These are my WC results from SIESTA 5.4.2 for 8 crystals of space group P-4m2 that contain oxygen, listing the formation energy and lattice parameter a of each.

| crystal | formation energy (eV/atom) | a (Å) |
|---|---|---|
| ZrHfO4 | −3.6475 | 3.58 |
| LuTaO4 | −3.3191 | 3.54 |
| ZrTiO4 | −3.3209 | 3.49 |
| ZnCdO2 | −1.2812 | 3.37 |
| BiVO4 | −1.6328 | 3.46 |
| MgZnCd2O4 | −1.5758 | 3.39 |
| MgCdO2 | −1.8702 | 3.41 |
| ZrGeO4 | −2.4253 | 3.45 |

- As a rough trend, the entries with a higher formation energy have a smaller lattice parameter a.
- One case that doesn't fit is LuTaO4 compared with ZrTiO4. The formation energy of LuTaO4 is −3.3191 eV/atom and that of ZrTiO4 is −3.3209 eV/atom, but the lattice parameter a of LuTaO4 (3.54 Å) is larger than the 3.49 Å of ZrTiO4.
- Taking only the 3 crystals that contain cadmium, the average lattice parameter a is 3.39 Å. The remaining crystals average 3.50 Å.
- ZrHfO4 has the largest lattice parameter a in the table at 3.58 Å, and ZnCdO2 has the smallest lattice parameter a at 3.37 Å.